For 10 films with (11-20) faces, the surface energy and ionisation energy were computed with Quantum ESPRESSO using PBEsol. The values are collected in the table below.

```
crystal            crystal structure    film  surface energy (J/m²)  ionisation energy (eV)
Zn3Cd2S5(11-20)                  R3m   5.9 Å                   0.45                   6.105
InAgSeS(11-20)                   R3m   7.7 Å                   0.25                   5.530
GaAlN2(11-20)                   P3m1   4.7 Å                   2.21                   5.519
AlAs(11-20)                 wurtzite  10.0 Å                   0.73                   5.469
Al2PN(11-20)                     R3m   6.9 Å                   0.60                   5.282
Cd3HgTe3Se(11-20)                R3m   9.1 Å                   0.23                   5.266
In4AsP3(11-20)                   R3m  10.5 Å                   0.64                   5.090
In2CS(11-20)                    P3m1   7.6 Å                   0.83                   4.977
MnCdTe2(11-20)                  P3m1   6.8 Å                   0.31                   4.843
Bi(11-20)                       R-3m   6.8 Å                   0.49                   4.498
```

Ordering the crystals by surface energy does not bring any clear order into their values of ionisation energy. Of the crystals listed, 3 contain aluminium. Their mean surface energy is 1.18 J/m², against 0.46 J/m² for the remainder.